Density, elastic constant C11 and Poisson's ratio for a set of crystals that contain tellurium

The table below lists the density, elastic constant C11 and Poisson's ratio of 11 crystals that contain tellurium, all calculated with PBEsol in VASP.

| crystal | density (g/cm³) | C11 (GPa) | Poisson's ratio |
|---|---|---|---|
| PtTe2 (Pa-3) | 10.45 | 146 | 0.3729 |
| Hg4Te3Se (P3m1) | 7.90 | 62 | 0.3601 |
| Cd3HgTe4 (P-43m) | 6.34 | 53 | 0.3496 |
| CdPbTeSe (R3m) | 7.91 | 84 | 0.3269 |
| ZnCdTe2 (R3m) | 5.80 | 71 | 0.3247 |
| GaBiTeO6 (P312) | 7.19 | 264 | 0.3056 |
| ZnTe (zinc blende) | 5.74 | 72 | 0.2931 |
| K2Te (antifluorite) | 2.57 | 24 | 0.2897 |
| NbAg3Te3Se (R3m) | 6.03 | 39 | 0.2847 |
| KYTe2 (R-3m) | 4.64 | 59 | 0.2470 |
| NaLiGeTeO6 (R3) | 4.58 | 231 | 0.2270 |

Broadly speaking, the density and the Poisson's ratio rise together, though there are some exceptions. One exception concerns NbAg3Te3Se and ZnTe. The density is higher for NbAg3Te3Se (6.03 g/cm³) than for ZnTe (5.74 g/cm³), while the Poisson's ratio of NbAg3Te3Se, at 0.2847, is lower than that of ZnTe, at 0.2931. Likewise, KYTe2 has a higher density than K2Te (4.64 g/cm³ and 2.57 g/cm³ respectively), but the Poisson's ratio of KYTe2 is lower, with 0.2470 against 0.2897. PtTe2 comes out with the highest density in the table, 10.45 g/cm³, whilst K2Te has the lowest density, 2.57 g/cm³.